Crystals that contain barium: band gaps

Below are band gaps for 10 crystals that contain barium. These are calculated values, obtained with LDA in Quantum ESPRESSO 7.5. Before these calculations, all structures had been relaxed with PBEsol. Mean atomic mass comes from the chemical formula, not from the calculations.

```
crystal     structure  mean atomic mass (u)  band gap (eV)
Ba3TaNbO8         R3m                    63          4.429
CsRbBa2I6      Pmn2_1                   125          3.482
Ba3SrTa2O9      P-3m1                    67          3.367
Ba3CaTa2O9      P-3m1                    64          3.223
BaTi2PbO6      Pmc2_1                    54          2.067
BaTi2PbO6        Pmm2                    54          1.810
BaLa2FeO6         R-3                    57          0.000
Ba3NbRhO7        I4mm                    60          0.000
BaMoP2O8         C2/m                    35          0.000
Ba2NbFeO6      P4/mmm                    52          0.000
```

Of the crystals listed, 3 contain tantalum. Their mean band gap is 3.673 eV, against 1.051 eV for the others. The band gap and the mean atomic mass tend to increase together in this table. The tendency does not hold for BaTi2PbO6 (Pmc2_1) and Ba3NbRhO7. Here BaTi2PbO6 (Pmc2_1) has the larger band gap, 2.067 eV against 0.000 eV, but a lower mean atomic mass, 54 u against 60 u.

These calculations do not tell us whether each crystal can be made. Some of them exist only on paper.